None of the numbers in this table were measured. They are the formation energies of 12 crystals of space group P3m1, computed with LDA in SIESTA 5.4.2. Unlike the other columns, the mean atomic mass requires no calculation of the crystal. The formula alone fixes it.

| crystal | mean atomic mass (u) | formation energy (eV/atom) |
|---|---|---|
| Ga3CoAu | 93 | -0.2405 |
| Mo8TeSe3 | 94 | 0.2486 |
| ZnCdTe2 | 108 | -0.2436 |
| InCuAgPd3 | 101 | -0.2591 |
| MoPbSe4 | 103 | -0.1128 |
| Zr4Te7Se | 111 | -0.8474 |
| Ge6SnPb | 95 | 0.1504 |
| In2AsN | 80 | -0.0448 |
| PtMoSe4 | 101 | -0.3238 |
| WMoSi2C4 | 48 | 0.2861 |
| SiPbCO | 66 | -0.5050 |
| ZrTiSe2S2 | 60 | -1.4771 |

In this table, the mean atomic mass and the formation energy show no clear relation to each other. Of all the crystals in the table, WMoSi2C4 has the highest formation energy, at 0.2861 eV/atom, and ZrTiSe2S2 has the lowest, at -1.4771 eV/atom. A calculation of this sort does not reveal whether all of these crystals can be synthesised. Several may exist only on paper.